Each row below is one of 11 point defects in crystals that contain tin, with its maximum gap near the Fermi level and defect formation energy as calculated by GPAW 26.7.0 using PBEsol.

```
crystal    crystal structure                                                                      defect  max. gap near the Fermi level (eV)  defect formation energy (eV)
SiGeSnN4                  Pm                                  Sn vacancy (site 1 of 2), cell of 27 atoms                                0.73                           3.7
Si3SnO8                   C2                                  Si vacancy (site 2 of 2), cell of 23 atoms                                2.13                          15.7
HfSnO4                  Cmmm                                                Sn vacancy, cell of 23 atoms                                2.64                          12.4
SiGe2Sn                I-42d  Si-on-Ge antisite, −3% biaxial strain in the (001) plane, cell of 32 atoms                                0.24                           0.0
SiGeSn2C4              P-4m2                                         Sn-on-Si antisite, cell of 32 atoms                                1.26                           1.8
Si7Sn                    R3m                                            H interstitial, cell of 33 atoms                                0.22                           1.1
GeSnO4                  Cmmm                                                Sn vacancy, cell of 23 atoms                                0.88                          11.3
Si2SnO6                   C2                                                Sn vacancy, cell of 35 atoms                                2.32                          12.2
Si7SnC8                   Cm                                  Si vacancy (site 2 of 7), cell of 31 atoms                                1.06                           7.4
SiSn3O8                 Cmmm                                  O vacancy (next to 3 Sn), cell of 23 atoms                                1.48                           4.1
Si4SnC5                  I-4                                          C-on-Si antisite, cell of 40 atoms                                1.52                           3.7
```

At the upper end of the maximum gap near the Fermi level range is the Sn vacancy in HfSnO4, with 2.64 eV. At the lower end is the H interstitial in Si7Sn, with 0.22 eV. As a rule of thumb for this set, the larger the maximum gap near the Fermi level, the higher the defect formation energy, with some exceptions. The trend does not hold for the C-on-Si antisite in Si4SnC5 and the Sn vacancy in GeSnO4. The C-on-Si antisite in Si4SnC5 has a larger maximum gap near the Fermi level than the Sn vacancy in GeSnO4 (1.52 eV and 0.88 eV). Its defect formation energy of 3.7 eV is still lower than the 11.3 eV of the Sn vacancy in GeSnO4. The mean maximum gap near the Fermi level is 1.89 eV for the 5 crystals that contain oxygen and 0.84 eV for all the others. We treat the defects as neutral and take the pure elements as the source and sink for added or removed atoms.